# Computed maximum atomic spin moment and gap between filled and empty levels across point defects in crystals that contain oxygen

None of the values below were measured. The maximum atomic spin moment and gap between filled and empty levels of these 10 point defects in crystals that contain oxygen were calculated with HSE06+D3(BJ) in the unnamed plane-wave code. Structural relaxation was done beforehand, with PBEsol.

```
crystal,crystal structure,defect,max. spin moment of an atom (μB),gap between filled and empty levels (eV)
LiTaO3,R3c,"Ru-doped, cell of 40 atoms",1.6,2.6
LaLuY2O6,Pm,"Y vacancy (4-fold site), cell of 29 atoms",0.6,0.0
HfTi3O8,Cm,12.5% N,0.6,2.1
ScAlO3,R3c,"Al vacancy, cell of 39 atoms",0.5,0.9
TaNbAl2O8,Cm,"Cd-doped, cell of 36 atoms",0.4,1.3
MgZnO2,Pmn2_1,"Ag-doped, cell of 32 atoms",0.4,1.1
Zn2AsHO5,P-1,"Si-doped, cell of 36 atoms",0.3,0.5
InCuO2,R-3m,"Hg-doped, cell of 28 atoms",0.2,0.0
ScGaIn2O6,R3,"Hg-doped, cell of 40 atoms",0.2,0.0
ThO2,I4/mmm,"F-doped, −2% biaxial strain in the (001) plane, cell of 24 atoms",0.0,0.0
```

By and large, the larger the maximum atomic spin moment, the larger the gap between filled and empty levels. Not every pair fits. With a maximum atomic spin moment of 0.6 μB, the Y vacancy in LaLuY2O6 is ahead of Cd-doped TaNbAl2O8 at 0.4 μB, but its gap between filled and empty levels of 0.0 eV is smaller than the 1.3 eV of Cd-doped TaNbAl2O8. Looking at maximum atomic spin moment alone, Ru-doped LiTaO3 leads with 1.6 μB, and F-doped ThO2 trails with 0.0 μB.